Formation energy and maximum atomic spin moment of crystals of space group F-43m

Each of the 8 crystals of space group F-43m in the table was calculated with r2SCAN in VASP, and the table gives the resulting formation energy and maximum atomic spin moment.

| crystal | formation energy (eV/atom) | max. spin moment of an atom (μB) |
|---|---|---|
| MnCoAuGe | 0.01 | 4.002 |
| NaNdMgHg | −0.14 | 3.285 |
| Mn2AlCo | −0.24 | 3.621 |
| V4GaTe8 | −0.53 | 1.968 |
| V4GaSe8 | −0.92 | 1.401 |
| V4GaS8 | −1.14 | 1.310 |
| SrNiWPbO6 | −2.19 | 1.694 |
| VTlAgF6 | −2.46 | 1.021 |

In most pairs of crystals, the one with the larger maximum atomic spin moment also has the higher formation energy. The comparison of Mn2AlCo with NaNdMgHg runs against the tendency: the maximum atomic spin moment of Mn2AlCo is larger (3.621 μB against 3.285 μB), whereas its formation energy is lower (−0.24 eV/atom against −0.14 eV/atom).